Here are the minimum direct gaps of 18 crystals that contain sulfur, as obtained from HSE06 calculations with VASP. All geometries come from an earlier relaxation with PBE. The mean atomic mass follows from the formula alone and was not computed.

<table>
<tr><th>crystal</th><th>structure</th><th>mean atomic mass (u)</th><th>minimum direct gap (eV)</th></tr>
<tr><td>TiPbSO2</td><td>P4/mmm</td><td>63.8</td><td>0.919</td></tr>
<tr><td>TiSnS4</td><td>I-4m2</td><td>49.1</td><td>1.329</td></tr>
<tr><td>CuInS2</td><td>P6_3/mmc</td><td>60.6</td><td>2.143</td></tr>
<tr><td>Mg2HgTe2S</td><td>P3m1</td><td>89.4</td><td>0.983</td></tr>
<tr><td>K2SnAs2S6</td><td>P-3</td><td>49.0</td><td>2.131</td></tr>
<tr><td>TiSn3TeS7</td><td>R3m</td><td>63.0</td><td>0.807</td></tr>
<tr><td>NaS</td><td>P6_3/mmc</td><td>27.5</td><td>2.368</td></tr>
<tr><td>CaSO4</td><td>F-43m</td><td>22.7</td><td>6.568</td></tr>
<tr><td>CdZnS2</td><td>P-4m2</td><td>60.5</td><td>2.467</td></tr>
<tr><td>Zr2HfTiS8</td><td>I-42m</td><td>55.4</td><td>1.608</td></tr>
<tr><td>Mg2ZnS3</td><td>P-3m1</td><td>35.0</td><td>3.232</td></tr>
<tr><td>Cd3TeSeS</td><td>P3m1</td><td>96.0</td><td>0.820</td></tr>
<tr><td>Al2S3</td><td>R-3c</td><td>30.0</td><td>3.668</td></tr>
<tr><td>Pb2TeS</td><td>P4/mmm</td><td>143.5</td><td>0.603</td></tr>
<tr><td>CeSO</td><td>half-Heusler</td><td>62.7</td><td>2.402</td></tr>
<tr><td>Ba2ScTaS6</td><td>R-3</td><td>69.3</td><td>1.484</td></tr>
<tr><td>MgHgS2</td><td>P3m1</td><td>72.3</td><td>1.683</td></tr>
<tr><td>HgPb2S3</td><td>P-3m1</td><td>118.5</td><td>0.961</td></tr>
</table>

There is a tendency for the mean atomic mass to be lower where the minimum direct gap is larger. Compare Mg2HgTe2S with TiSn3TeS7: at 0.983 eV against 0.807 eV, the minimum direct gap of Mg2HgTe2S is larger, while its mean atomic mass of 89.4 u is higher than the 63.0 u of TiSn3TeS7. The same happens with CeSO and TiSnS4. Although CeSO has the larger minimum direct gap, 2.402 eV against 1.329 eV, its mean atomic mass of 62.7 u is higher than that of TiSnS4, which is 49.1 u. The mean minimum direct gap is 0.803 eV among the 4 crystals that contain tellurium and 2.354 eV among the others.